### Band gaps for a set of crystals of four elements

For 13 crystals of four elements we calculated the band gaps with r2SCAN, running VASP, and the results are summarised below. The crystal structures had been relaxed beforehand with PBEsol. The mean atomic mass column is derived from the formula and is not a result of the runs.

| crystal | structure | mean atomic mass (u) | band gap (eV) |
|---|---|---|---|
| V12CdHgGe2 | Fm-3 | 66.8 | 0.0 |
| Ca2LaTaN4 | I-4m2 | 57.0 | 0.0 |
| Ni3Pt3Si2Ge | I-4m2 | 98.9 | 0.0 |
| MnFe2Ni5Pt4 | P4mm | 103.4 | 0.0 |
| Fe2Ni2PdPt3 | Cmmm | 115.1 | 0.0 |
| ScZr2InN4 | Cmmm | 49.8 | 0.0 |
| Al2Ga2Sb3P | Amm2 | 73.7 | 0.5 |
| Zn2Cd2TeSe3 | Pm | 90.0 | 1.3 |
| Al3Ga2In3P8 | Cm | 50.8 | 1.7 |
| ZrSiGe2O8 | P2/m | 32.7 | 2.2 |
| Ba2SrTi3O9 | Cm | 43.3 | 2.5 |
| TiSiSn2O8 | P3m1 | 36.8 | 3.7 |
| Y2TaNbO8 | C2 | 48.3 | 4.1 |

Of the crystals listed, 4 contain oxygen. Their mean band gap is 3.1 eV, compared with 0.4 eV for the rest. Crystals with a larger band gap tend to have a lower mean atomic mass. Compare Zn2Cd2TeSe3 and ScZr2InN4: 1.3 eV against 0.0 eV for the band gap, but 90.0 u against 49.8 u for the mean atomic mass, so the mean atomic mass of Zn2Cd2TeSe3 is higher despite its larger band gap. Some of these crystals exist only on paper, and calculations of this sort do not show which of them can be made.